**Calculated surface energy and mean nearest-neighbour distance of films that contain oxygen**

Calculated surface energy and mean nearest-neighbour distance are given below for 9 films that contain oxygen. All values were obtained with PET-OMat-S+D3(BJ) using UPET.

```json
[
  {"crystal": "Ag2O(111)", "crystal structure": "Pn-3m", "film": "8.1 Å", "surface energy (J/m²)": 0.7, "mean nearest-neighbour distance (Å)": 2.069},
  {"crystal": "Sc2O3(0001)", "crystal structure": "P-3m1", "film": "5.6 Å", "surface energy (J/m²)": 0.8, "mean nearest-neighbour distance (Å)": 2.124},
  {"crystal": "MgVO3(010)", "crystal structure": "Cmcm", "film": "20.3 Å", "surface energy (J/m²)": 1.0, "mean nearest-neighbour distance (Å)": 1.847},
  {"crystal": "Lu2O3(0001)", "crystal structure": "P-3m1", "film": "11.5 Å", "surface energy (J/m²)": 1.1, "mean nearest-neighbour distance (Å)": 2.211},
  {"crystal": "SiO2(110)", "crystal structure": "rutile", "film": "5.9 Å", "surface energy (J/m²)": 1.3, "mean nearest-neighbour distance (Å)": 1.704},
  {"crystal": "BaSrO2(11-20)", "crystal structure": "R-3m", "film": "5.7 Å", "surface energy (J/m²)": 1.3, "mean nearest-neighbour distance (Å)": 2.563},
  {"crystal": "TiO2(001)", "crystal structure": "I4_1/amd", "film": "14.3 Å", "surface energy (J/m²)": 1.3, "mean nearest-neighbour distance (Å)": 1.940},
  {"crystal": "InCuO2(10-10)", "crystal structure": "R-3m", "film": "3.8 Å", "surface energy (J/m²)": 1.4, "mean nearest-neighbour distance (Å)": 1.877},
  {"crystal": "Sr2HfO4(010)", "crystal structure": "Pbam", "film": "15.5 Å", "surface energy (J/m²)": 1.4, "mean nearest-neighbour distance (Å)": 2.187}
]
```

The mean nearest-neighbour distance is largest for BaSrO2(11-20), at 2.563 Å, and smallest for SiO2(110), at 1.704 Å. The surface energy and the mean nearest-neighbour distance do not appear to be related in any consistent way here.